### Values of band gaps across crystals of space group P3m1 that contain selenium

The table below holds the band gaps of 11 crystals of space group P3m1 that contain selenium, obtained from PBE calculations performed in Elk 10.4.9. The structures used here were obtained from an earlier relaxation with PBEsol. Unlike the other columns, the mean atomic mass comes directly from the formula, not from the calculations.

| crystal | mean atomic mass (u) | band gap (eV) |
|---|---|---|
| CdPbTeSe | 132 | 0.70 |
| Zn2HgTe2Se | 111 | 0.00 |
| CdHgSeS | 106 | 0.00 |
| Cd3TeSe2 | 104 | 0.17 |
| Cd4Pb2Se3S3 | 100 | 1.10 |
| ZnCd3TeSe3 | 96 | 0.59 |
| Cd2SeS | 84 | 0.78 |
| Ge2SnSe3 | 83 | 0.24 |
| MnCdSe2 | 81 | 0.22 |
| TiMoSeS | 64 | 0.00 |
| MgZnSeS | 50 | 1.75 |

The mean atomic mass varies without a discernible dependence on the band gap.

Band gaps calculated with PBE are usually smaller than measured values.